Bulk modulus and volume per atom for a set of crystals that contain hafnium

For 18 crystals that contain hafnium, we collect here the bulk modulus and volume per atom as obtained from PET-OMat-S calculations carried out in UPET.

| crystal | structure | bulk modulus (GPa) | volume per atom (Å³) |
|---|---|---|---|
| HfTi2W3N6 | P3m1 | 309.51 | 10.3 |
| Hf3V2CN4 | R-3m | 240.17 | 10.7 |
| Hf3W3CN5 | P3m1 | 292.99 | 11.1 |
| HfW5N6 | C2/m | 247.46 | 11.1 |
| ZrHf5N6 | P-3m1 | 249.82 | 11.7 |
| Hf2TaNb2C5 | C2/m | 269.06 | 11.8 |
| HfNbO4 | P2_12_12 | 200.74 | 12.4 |
| HfCrC | P3m1 | 154.07 | 13.0 |
| HfVMo2O8 | C222 | 172.48 | 13.1 |
| ZrHf2MoO8 | P2 | 166.33 | 14.1 |
| KHf2BiO6 | Amm2 | 136.16 | 14.4 |
| HfW5Si9 | Fmm2 | 201.22 | 14.4 |
| ZrHf3N2 | Amm2 | 183.43 | 15.7 |
| ZrHfW2Si4 | Pm | 177.21 | 15.8 |
| Hf2AlN | P6_3/mmc | 151.25 | 15.8 |
| HfTi5Ga4 | P4/m | 115.71 | 17.0 |
| Hf4CdPt | C2/m | 124.66 | 20.6 |
| Y2Zr3Hf2Ti | Fmm2 | 73.09 | 24.2 |

The largest volume per atom in the table belongs to Y2Zr3Hf2Ti (24.2 Å³), and the smallest to HfTi2W3N6 (10.3 Å³). Crystals with a higher bulk modulus tend to have a smaller volume per atom.

An example of an exception is provided by ZrHf3N2 and HfCrC. The bulk modulus is higher for ZrHf3N2 (183.43 GPa) than for HfCrC (154.07 GPa), but the volume per atom is larger for ZrHf3N2, at 15.7 Å³ against 13.0 Å³. Averaged over the 3 crystals that contain titanium, the volume per atom is 17.2 Å³, while the remaining crystals average 13.7 Å³.